Crystals that contain cobalt compared by mean nearest-neighbour distance, minimum optical phonon frequency and Debye temperature

Below are the mean nearest-neighbour distance, minimum optical phonon frequency and Debye temperature of 7 crystals that contain cobalt. They come from MEAM calculations in LAMMPS.

```
crystal,mean nearest-neighbour distance (Å),min. optical phonon at Γ (cm⁻¹),elastic Debye temperature (K)
MnFe4Co3 (Cmm2),2.446,32,427.8
Fe8Co7Ni (P4/mmm),2.471,61,450.6
MnFeCo2Ni4 (C2/m),2.512,134,456.6
Fe2Co7Ni (P3m1),2.492,46,461.8
Co2Ni3 (Immm),2.486,139,473.5
Fe2Co3Ni3 (Pmmm),2.503,144,484.9
Fe2CoNi5 (Pmmm),2.506,148,485.8
```

Crystals with a higher minimum optical phonon frequency tend to have a higher Debye temperature. An exception is Fe8Co7Ni. Its minimum optical phonon frequency of 61 cm⁻¹ is higher than the 46 cm⁻¹ of Fe2Co7Ni. Its Debye temperature of 450.6 K is lower than the 461.8 K of Fe2Co7Ni. For minimum optical phonon frequency, Fe2CoNi5 stands at the top with 148 cm⁻¹. MnFe4Co3 stands at the bottom with 32 cm⁻¹.